Below are the change in volume per atom and distance to the site's neighbours for 12 bismuth-doped crystals. All values are my own calculations, done with MACE-MPA-0 in MACE 0.3.16.

```
crystal     crystal structure                                                              defect  change in volume (%)  mean distance to neighbours (Å)
Mg2Zn3Te5                 R3m                                          Bi-doped, cell of 30 atoms                   2.6                             3.12
Sn4TeS7                   R3m                                          Bi-doped, cell of 24 atoms                   3.0                             2.85
ZrHf2TiSi4                 Pm                                          Bi-doped, cell of 32 atoms                   2.6                             2.83
Cd2SeS                    R3m  Bi-doped, −3% biaxial strain in the (0001) plane, cell of 28 atoms                   2.2                             2.81
Ga4GeSb2Se              I-42m                                          Bi-doped, cell of 40 atoms                   0.5                             2.74
VCo2Sn                Heusler                                          Bi-doped, cell of 32 atoms                   1.5                             2.65
Zn4SeS3                  Pmm2                                          Bi-doped, cell of 32 atoms                   1.5                             2.61
Ba2CuTeO2              P4/mmm                                          Bi-doped, cell of 24 atoms                   7.1                             2.36
Ti2CdNiO6                  R3                                          Bi-doped, cell of 40 atoms                   1.2                             2.35
HfTi2VO8                 Cmm2                                          Bi-doped, cell of 24 atoms                  11.9                             2.32
SiB3                     Imma                                          Bi-doped, cell of 64 atoms                   1.6                             2.18
BeSiN2                 Pna2_1                                          Bi-doped, cell of 64 atoms                   2.9                             2.15
```

In this set, knowing the distance to the site's neighbours of a crystal tells me little about its change in volume per atom. Mean change in volume per atom: 6.7 % for the 3 crystals that contain oxygen, 2.0 % for the others. I get the largest change in volume per atom for Bi-doped HfTi2VO8, at 11.9 %, and the smallest change in volume per atom for Bi-doped Ga4GeSb2Se, at 0.5 %.